Calculated shear modulus, mean nearest-neighbour distance and elastic constant C11 for crystals that contain oxygen

For 10 crystals that contain oxygen, the table reports the shear modulus, mean nearest-neighbour distance and elastic constant C11, computed at the optB88-vdW level in SIESTA.

| crystal | structure | shear modulus (GPa) | mean nearest-neighbour distance (Å) | C11 (GPa) |
|---|---|---|---|---|
| YAlO3 | cubic perovskite | 145.40 | 2.01 | 381.9 |
| GaBiO3 | cubic perovskite | 93.97 | 2.12 | 289.9 |
| NbAlPb2O6 | Fm-3m | 90.68 | 2.12 | 265.4 |
| ZrO2 | P4_2/mnm | 90.32 | 2.11 | 245.6 |
| WMoO4 | P-6m2 | 64.34 | 2.05 | 498.0 |
| SrZnO2 | P4/mmm | 57.81 | 2.20 | 210.0 |
| Ca3SnO | Pm-3m | 49.31 | 2.61 | 117.3 |
| SnO | P4/nmm | 20.37 | 2.28 | 85.0 |
| CuSnO2 | P4mm | 17.09 | 2.06 | 137.7 |
| CdO | zinc blende | 15.26 | 2.22 | 108.1 |

Across the table, the shear modulus mostly rises with the elastic constant C11, though not in every case. One case that departs from this is WMoO4, whose elastic constant C11 of 498.0 GPa exceeds the 289.9 GPa of GaBiO3, while its shear modulus of 64.34 GPa is lower than the 93.97 GPa of GaBiO3.